Computed mean nearest-neighbour distance, minimum direct gap and electron affinity: films that contain indium

For 8 films that contain indium, mean nearest-neighbour distance, minimum direct gap and electron affinity were calculated with PBEsol in SIESTA 5.4.2 and are tabulated below.

```
crystal          crystal structure                     film  mean nearest-neighbour distance (Å)  minimum direct gap (eV)  electron affinity (eV)
InI(010)                         –  12 Å, In at the surface                                3.228                      1.5                   3.085
LiInO2(11-20)                 R-3m                    4.8 Å                                2.031                      1.2                   3.895
GaInP2(11-20)                 P3m1                    8.0 Å                                2.398                      1.8                   3.665
InTlI2(010)                      –  12 Å, Tl at the surface                                3.268                      1.5                   2.718
GaInSb2(11-20)                P3m1                    8.9 Å                                2.701                      1.2                   3.709
In2SbP(11-20)                  R3m                    8.9 Å                                2.625                      1.0                   3.773
GaInBiAs(11-20)               P3m1                    8.7 Å                                2.580                      0.7                   3.757
InCuSeS(11-20)                P3m1                    6.0 Å                                2.389                      0.7                   4.580
```

Crystals whose minimum direct gap is larger tend to have a smaller electron affinity. This does not hold for LiInO2(11-20) and GaInBiAs(11-20). Although LiInO2(11-20) has the larger minimum direct gap (1.2 eV against 0.7 eV), its electron affinity of 3.895 eV is larger than the 3.757 eV of GaInBiAs(11-20).